Calculations with r2SCAN in VASP were carried out for 18 crystals of space group I4_1/amd that contain oxygen, and the resulting formation energy and minimum direct gap are collected in the table. Unlike the other columns, the mean atomic mass is taken from the formula rather than from the calculations.

```json
[
  {"crystal": "ZnSnO2", "formation energy (eV/atom)": -1.055, "mean atomic mass (u)": 54.02, "minimum direct gap (eV)": 0.3},
  {"crystal": "Cu2PbO2", "formation energy (eV/atom)": -0.726, "mean atomic mass (u)": 73.26, "minimum direct gap (eV)": 1.3},
  {"crystal": "Ag2PbO2", "formation energy (eV/atom)": -0.490, "mean atomic mass (u)": 90.99, "minimum direct gap (eV)": 1.6},
  {"crystal": "BaCu2O2", "formation energy (eV/atom)": -1.524, "mean atomic mass (u)": 59.28, "minimum direct gap (eV)": 1.7},
  {"crystal": "ZnCdO2", "formation energy (eV/atom)": -1.360, "mean atomic mass (u)": 52.45, "minimum direct gap (eV)": 1.7},
  {"crystal": "SrAg2O2", "formation energy (eV/atom)": -1.313, "mean atomic mass (u)": 67.07, "minimum direct gap (eV)": 1.8},
  {"crystal": "MgCrO4", "formation energy (eV/atom)": -2.154, "mean atomic mass (u)": 23.38, "minimum direct gap (eV)": 2.1},
  {"crystal": "TiO2", "formation energy (eV/atom)": -3.372, "mean atomic mass (u)": 26.62, "minimum direct gap (eV)": 2.8},
  {"crystal": "MgZnO2", "formation energy (eV/atom)": -2.304, "mean atomic mass (u)": 30.42, "minimum direct gap (eV)": 3.9},
  {"crystal": "HfTiO4", "formation energy (eV/atom)": -3.527, "mean atomic mass (u)": 48.39, "minimum direct gap (eV)": 4.0},
  {"crystal": "LiGaO2", "formation energy (eV/atom)": -2.202, "mean atomic mass (u)": 27.17, "minimum direct gap (eV)": 4.5},
  {"crystal": "ScAsO4", "formation energy (eV/atom)": -2.504, "mean atomic mass (u)": 30.65, "minimum direct gap (eV)": 4.5},
  {"crystal": "LiLuO2", "formation energy (eV/atom)": -3.219, "mean atomic mass (u)": 53.48, "minimum direct gap (eV)": 4.7},
  {"crystal": "HfO2", "formation energy (eV/atom)": -3.900, "mean atomic mass (u)": 70.16, "minimum direct gap (eV)": 5.3},
  {"crystal": "ScPO4", "formation energy (eV/atom)": -3.217, "mean atomic mass (u)": 23.32, "minimum direct gap (eV)": 5.4},
  {"crystal": "ZrSiO4", "formation energy (eV/atom)": -3.470, "mean atomic mass (u)": 30.55, "minimum direct gap (eV)": 5.5},
  {"crystal": "YPO4", "formation energy (eV/atom)": -3.363, "mean atomic mass (u)": 30.65, "minimum direct gap (eV)": 6.8},
  {"crystal": "SiO2", "formation energy (eV/atom)": -2.847, "mean atomic mass (u)": 20.03, "minimum direct gap (eV)": 8.0}
]
```

Where a crystal has a higher formation energy than another, its minimum direct gap is in most cases smaller. Exceptions exist, such as SiO2 compared with HfTiO4. The formation energy of SiO2 (-2.847 eV/atom) is higher than that of HfTiO4 (-3.527 eV/atom), but its minimum direct gap (8.0 eV) is larger than 4.0 eV. Of all entries, SiO2 has the largest minimum direct gap, at 8.0 eV, while ZnSnO2 has the smallest minimum direct gap, at 0.3 eV.